### Screening results: change in volume per atom and distance to the site's neighbours for cadmium-doped crystals

We ran HISS calculations in the unnamed plane-wave code for 14 cadmium-doped crystals. The table gives the resulting change in volume per atom and distance to the site's neighbours for each of them.

```
crystal      crystal structure                      defect  change in volume (%)  mean distance to neighbours (Å)
Mg2GeO4                 spinel  Cd-doped, cell of 56 atoms                 1.590                            2.212
TiZnO3                     R-3  Cd-doped, cell of 40 atoms                 1.815                            2.247
ZnGa2S4                  P-42m  Cd-doped, cell of 28 atoms                 2.189                            2.493
MgHgS2                      Cm  Cd-doped, cell of 32 atoms                 0.706                            2.527
Cu2HgGeS4               Pmn2_1  Cd-doped, cell of 32 atoms                −0.038                            2.537
Zn3Hg2Se5                  R3m  Cd-doped, cell of 30 atoms                 1.469                            2.639
Zn2Sn2SbAs3                 C2  Cd-doped, cell of 32 atoms                 1.343                            2.650
TiAlCu2                Heusler  Cd-doped, cell of 32 atoms                 1.105                            2.661
InPt7                    Fm-3m  Cd-doped, cell of 64 atoms                −0.084                            2.800
In2Pt             antifluorite  Cd-doped, cell of 24 atoms                 0.019                            2.800
MgHg3Te4                 I-42m  Cd-doped, cell of 32 atoms                 0.025                            2.823
Sc6In2O                  Fm-3m  Cd-doped, cell of 36 atoms                −0.052                            3.183
MgIn7                    Fm-3m  Cd-doped, cell of 32 atoms                 0.437                            3.317
Bi                        R-3m  Cd-doped, cell of 32 atoms                −0.119                            3.394
```

Cd-doped ZnGa2S4 stands out with the largest change in volume per atom in the table (2.189 %), and Cd-doped Bi has the smallest change in volume per atom (−0.119 %). Crystals with a larger change in volume per atom mostly have a smaller distance to the site's neighbours, though the trend is not strict. Compare Cd-doped MgIn7 with Cd-doped InPt7: the change in volume per atom is larger for Cd-doped MgIn7 (0.437 % against −0.084 %), while the distance to the site's neighbours is larger (3.317 Å against 2.800 Å).